# Formation energy and maximum atomic spin moment of crystals that contain bismuth

In this example, 7 crystals that contain bismuth are compared. Their formation energy and maximum atomic spin moment were calculated with PBEsol, using GPAW. The mean atomic mass in the table is not a result of the calculations. It follows directly from the formula.

\begin{tabular}{lrrr}
\hline
crystal & mean atomic mass (u) & formation energy (eV/atom) & max. spin moment of an atom (μB) \\
\hline
TiCoBi2O6 (Fm-3m) & 62 & -1.551 & 0.420 \\
MnFeBi2O6 (R-3) & 62 & -1.332 & 3.460 \\
BiFeO3 (P4mm) & 63 & -1.183 & 3.723 \\
FeCoBi2O6 (P4mm) & 63 & -1.121 & 3.309 \\
Mn2NiCuBiSb (P-4m2) & 94 & 0.114 & 3.772 \\
Zr2FeBiTe2 (P-4m2) & 117 & -0.480 & 2.374 \\
LaCeAu2Bi2Sb2 (Pmm2) & 167 & -0.698 & 0.272 \\
\hline
\end{tabular}

Of all crystals in the table, Mn2NiCuBiSb has the highest formation energy, 0.114 eV/atom, while TiCoBi2O6 has the lowest formation energy, -1.551 eV/atom. In general, the formation energy tends to be higher where the mean atomic mass is higher. This is a tendency, not a strict rule. Not all crystals follow the trend, as LaCeAu2Bi2Sb2 and Mn2NiCuBiSb show. The mean atomic mass is higher for LaCeAu2Bi2Sb2 (167 u versus 94 u), but the formation energy of LaCeAu2Bi2Sb2, -0.698 eV/atom, is lower than that of Mn2NiCuBiSb, 0.114 eV/atom. For the 4 crystals that contain oxygen, the formation energy averages -1.297 eV/atom. The remaining crystals average -0.355 eV/atom.